Computed density of states near the Fermi level, maximum atomic spin moment and degree of spin polarisation near the Fermi level of selected crystals of four elements

In the table, calculated values of the density of states near the Fermi level, maximum atomic spin moment and degree of spin polarisation near the Fermi level are given for 9 crystals of four elements. The calculations were performed with GPAW at the revPBE level. Structural relaxation had been performed with PBEsol before the calculations reported here. Unlike the other quantities, the mean atomic mass follows from the composition alone and was not obtained from the calculations.

```
crystal	structure	DOS within 0.2 eV of the Fermi level (states/eV per atom)	mean atomic mass (u)	max. spin moment of an atom (μB)	degree of spin polarisation (%)
TiFe2BiO6	R3	0.73	46	3.6	20
MnFeNi3Pd3	Pmm2	0.69	76	3.5	39
MgCrPBr	Pmm2	0.40	47	3.3	100
Fe3CoNiPt	P4mm	0.91	80	2.8	63
BaZrFe2O6	P4/mmm	0.53	44	2.3	63
TiCrCN	R3m	0.66	31	1.8	43
Sr2VSbO6	P4/mmm	0.24	44	1.4	79
YTiAl2O6	P4/mmm	0.25	29	0.9	100
Cs2TiInH6	Fm-3m	0.66	43	0.7	100
```

The mean degree of spin polarisation near the Fermi level is 46 % for the 4 crystals that contain iron and 84 % for those that do not. Crystals with a higher degree of spin polarisation near the Fermi level tend to have a smaller maximum atomic spin moment. Not every pair fits. For MgCrPBr the degree of spin polarisation near the Fermi level is 100 % and the maximum atomic spin moment is 3.3 μB. For TiCrCN they are 43 % and 1.8 μB. The maximum atomic spin moment of MgCrPBr is larger, although its degree of spin polarisation near the Fermi level is higher.